Point defects in crystals that contain germanium: outward shift of the neighbours and defect formation energy

All the values in the table below come from calculations, not measurements: PBE in the unnamed plane-wave code was used to work out the outward shift of the neighbours and defect formation energy of 8 point defects in crystals that contain germanium.

```json
[
  {"crystal": "Si3Ge3Sn2", "crystal structure": "Cm", "defect": "Si vacancy (site 3 of 3), cell of 31 atoms", "mean outward shift of neighbours (Å)": -0.34, "defect formation energy (eV)": 1.769},
  {"crystal": "Ge2Sb2Te5", "crystal structure": "Cm", "defect": "Sb vacancy (site 2 of 2), cell of 35 atoms", "mean outward shift of neighbours (Å)": -0.07, "defect formation energy (eV)": 1.262},
  {"crystal": "SiGe4SnPb2", "crystal structure": "Amm2", "defect": "Sn-on-Pb antisite, cell of 32 atoms", "mean outward shift of neighbours (Å)": -0.06, "defect formation energy (eV)": -0.484},
  {"crystal": "Ge3SnTe2Se2", "crystal structure": "Pm", "defect": "Sn-on-Te antisite (6-fold site), cell of 32 atoms", "mean outward shift of neighbours (Å)": -0.05, "defect formation energy (eV)": 1.428},
  {"crystal": "Ni7IrSi6Ge2", "crystal structure": "Pm", "defect": "Si-on-Ge antisite (next to 1 Ir, 5 Ni and 2 Si), cell of 32 atoms", "mean outward shift of neighbours (Å)": -0.04, "defect formation energy (eV)": -0.501},
  {"crystal": "Ge3N4", "crystal structure": "P6_3/m", "defect": "Ge vacancy, cell of 41 atoms", "mean outward shift of neighbours (Å)": 0.01, "defect formation energy (eV)": 8.761},
  {"crystal": "GeSn4C3", "crystal structure": "R3m", "defect": "Sn-on-Ge antisite, cell of 32 atoms", "mean outward shift of neighbours (Å)": 0.15, "defect formation energy (eV)": 0.795},
  {"crystal": "Cr2SiGeSe6", "crystal structure": "–", "defect": "Cr vacancy, sheet, cell of 29 atoms", "mean outward shift of neighbours (Å)": 0.23, "defect formation energy (eV)": 3.178}
]
```

Of the crystals in the table, the Cr vacancy in Cr2SiGeSe6 has the largest outward shift of the neighbours, at 0.23 Å, and the Si vacancy in Si3Ge3Sn2 has the smallest, at -0.34 Å. If you compare the outward shift of the neighbours with the defect formation energy, you will not find any clear pattern here. We treat the defects as neutral, and the energies assume that atoms are exchanged with the pure elements.